Each of the 18 crystals of four elements in this table has its effective electron mass, formation energy and minimum direct gap given, calculated with PBE in GPAW.

| crystal | structure | electron mass (mₑ) | formation energy (eV/atom) | minimum direct gap (eV) |
|---|---|---|---|---|
| Na3AsH6O7 | R3 | 0.49 | −1.3333 | 4.055 |
| NaLaHf2O6 | Amm2 | 0.97 | −3.1856 | 3.990 |
| CaLaAlO4 | I4mm | 0.69 | −3.1384 | 3.475 |
| NaBiCl2F2 | P4mm | 0.40 | −1.8712 | 2.722 |
| SiSnN2O | Cc | 0.40 | −0.8494 | 2.317 |
| Sr3HfTi2O9 | P4/mmm | 0.66 | −3.1588 | 2.110 |
| AlGaIn2O6 | R3 | 0.21 | −1.9193 | 2.006 |
| Cs3BiSbI9 | P3m1 | 0.32 | −1.0838 | 1.810 |
| CaSc2HfO6 | P4/mmm | 0.63 | −2.7773 | 1.734 |
| SrAl4PbTe8 | P422 | 0.27 | −0.6395 | 1.660 |
| Ga2In2SeS3 | Pm | 0.48 | −0.5277 | 1.655 |
| CaCdAsI | Pmm2 | 0.23 | −0.7733 | 1.426 |
| Na2SrSnO4 | P-6m2 | 0.45 | −1.7423 | 1.167 |
| Al2In3BN6 | Cm | 0.18 | −0.3019 | 1.007 |
| NaBiSeS | I4_1md | 0.12 | −0.7086 | 0.831 |
| AlGa2As2P | P3m1 | 0.06 | −0.4259 | 0.821 |
| Al4SbAs2P | P3m1 | 0.17 | −0.3968 | 0.489 |
| BeCd3Te2Se2 | P3m1 | 0.08 | −0.4698 | 0.428 |

Crystals with a larger minimum direct gap mostly have a larger effective electron mass too. Compare AlGaIn2O6 and Na2SrSnO4. The minimum direct gap of AlGaIn2O6 is larger, 2.006 eV against 1.167 eV, but its effective electron mass is smaller: 0.21 mₑ against 0.45 mₑ. The same thing happens with NaBiCl2F2 and CaSc2HfO6. The minimum direct gap of NaBiCl2F2 is larger (2.722 eV against 1.734 eV), but its effective electron mass, 0.40 mₑ, is smaller than that of CaSc2HfO6, which is 0.63 mₑ. Na3AsH6O7 and NaLaHf2O6 have nearly the same minimum direct gap, 4.055 eV and 3.990 eV, but clearly different effective electron masses: 0.49 mₑ against 0.97 mₑ. The minimum direct gap ranges from 0.428 eV for BeCd3Te2Se2 up to 4.055 eV for Na3AsH6O7.